### Computed density of states near the Fermi level and lattice parameter c across crystals of space group P4/nmm that contain silicon

Each of the 9 crystals of space group P4/nmm that contain silicon in the table was calculated with PBE in the unnamed code, and the columns give the resulting density of states near the Fermi level and lattice parameter c.

<table>
<tr><th>crystal</th><th>DOS within 0.2 eV of the Fermi level (states/eV per atom)</th><th>c (Å)</th></tr>
<tr><td>NbSiAs</td><td>0.209</td><td>7.957</td></tr>
<tr><td>ZrSiTe</td><td>0.250</td><td>10.092</td></tr>
<tr><td>TaSiAs</td><td>0.251</td><td>7.928</td></tr>
<tr><td>ZrCuSi2</td><td>0.411</td><td>9.078</td></tr>
<tr><td>WSiAs</td><td>0.516</td><td>7.724</td></tr>
<tr><td>MoSiAs</td><td>0.588</td><td>7.769</td></tr>
<tr><td>LuTiSi</td><td>0.892</td><td>7.400</td></tr>
<tr><td>YTiSi</td><td>0.939</td><td>7.590</td></tr>
<tr><td>DyTiSi</td><td>2.774</td><td>7.584</td></tr>
</table>

Of all entries, DyTiSi has the highest density of states near the Fermi level, 2.774 states/eV per atom, and NbSiAs the lowest, 0.209 states/eV per atom. The density of states near the Fermi level generally runs against the lattice parameter c: a larger lattice parameter c mostly comes with a lower density of states near the Fermi level. ZrSiTe has a larger lattice parameter c than NbSiAs (10.092 Å against 7.957 Å), yet its density of states near the Fermi level is higher: 0.250 states/eV per atom against 0.209 states/eV per atom.